The following table collects minimum direct gaps for 9 crystals of space group C2/m. These are calculated values, obtained with LDA using VASP. Before these calculations, the structures had been relaxed with another method, PBE. We should keep in mind that the mean atomic mass is taken from the formula. It is not a calculated result.

```
crystal,mean atomic mass (u),minimum direct gap (eV)
Al2O3,20.39,4.549
ScGaO3,32.54,3.209
TiO2,26.62,2.802
MgGeO3,28.99,2.217
Sc4AlInN6,33.81,1.030
Y6GaInN8,51.88,0.864
Y6ScGaN8,47.51,0.580
Pb6Te3Se2S,151.33,0.524
Ge6Te3Se2S,84.05,0.252
```

There is a tendency in the table for the mean atomic mass to be lower where the minimum direct gap is larger. An exception is ScGaO3. Its minimum direct gap (3.209 eV) is larger than that of TiO2 (2.802 eV), while its mean atomic mass (32.54 u) is higher than that of TiO2 (26.62 u). Among the crystals, 4 contain oxygen. Their mean minimum direct gap is 3.194 eV, against 0.650 eV for the other crystals.